Crystals that contain silicon and their density and mean nearest-neighbour distance

The table below covers 13 crystals that contain silicon. The density and mean nearest-neighbour distance in it were calculated with r2SCAN, using the unnamed plane-wave code.

| crystal | structure | density (g/cm³) | mean nearest-neighbour distance (Å) |
|---|---|---|---|
| ZrNiPtSi2 | I-4m2 | 9.00 | 2.4468 |
| Ag2SiO3 | Pmmn | 6.31 | 1.8313 |
| Si3Ge2SnN8 | Pm | 4.60 | 1.7772 |
| PdPtSiGe | Pmc2_1 | 10.70 | 2.4586 |
| Ni4Ru4Si5Ge3 | Pm | 7.85 | 2.3591 |
| NiPdSi2 | Pmn2_1 | 6.85 | 2.3369 |
| NiPdSi | half-Heusler | 7.51 | 2.4032 |
| CoRuSi4 | P4/mmm | 5.54 | 2.3161 |
| Lu2Si2O7 | C2/m | 6.24 | 1.7311 |
| Ta2NbSiC4 | P3m1 | 8.39 | 2.0040 |
| TiSiS4 | I4_1/amd | 2.92 | 2.1817 |
| HfCo2SiGe | Cmcm | 9.69 | 2.3560 |
| Cd2SiSnO6 | R3 | 6.68 | 1.9167 |

Now compare mean nearest-neighbour distance with density: crystals with a larger mean nearest-neighbour distance mostly have a higher density too. Not every crystal fits, though. NiPdSi2 has a mean nearest-neighbour distance of 2.3369 Å against 2.0040 Å for Ta2NbSiC4, but its density, at 6.85 g/cm³, is lower than the 8.39 g/cm³ of Ta2NbSiC4. For mean nearest-neighbour distance, the two ends are PdPtSiGe at 2.4586 Å and Lu2Si2O7 at 1.7311 Å. So a word of caution: whether every crystal here can be made is not something these calculations show, and a few are known only on paper.